## Formation energy, mean nearest-neighbour distance and lattice parameter c for a set of crystals of space group Imm2 that contain boron

Calculations with PBE in GPAW give the formation energy, mean nearest-neighbour distance and lattice parameter c for each of the 9 crystals of space group Imm2 that contain boron in the table.

```
crystal,formation energy (eV/atom),mean nearest-neighbour distance (Å),c (Å)
AlB2N3,-0.998,1.62,3.94
B3PN2,-0.483,1.65,3.96
B5P3N2,-0.336,1.72,4.22
B3AsN2,-0.191,1.67,4.04
Ga2BAs3,-0.128,2.24,5.51
In2BAsP2,-0.087,2.21,5.70
Ga2MoB2,0.156,2.04,5.59
Ga2WB2,0.280,2.05,5.58
InB2Sb3,0.362,2.38,5.81
```

The lattice parameter c ranges from 3.94 Å for AlB2N3 to 5.81 Å for InB2Sb3. The lattice parameter c mostly follows the formation energy: crystals with a higher formation energy generally show a larger lattice parameter c. The trend does not hold for Ga2WB2 and In2BAsP2. Although Ga2WB2 has the higher formation energy, 0.280 eV/atom compared with −0.087 eV/atom, its lattice parameter c of 5.58 Å is smaller than that of In2BAsP2, 5.70 Å. If we take only the 4 crystals that contain nitrogen, the mean lattice parameter c is 4.04 Å. The crystals outside this group give a mean of 5.64 Å.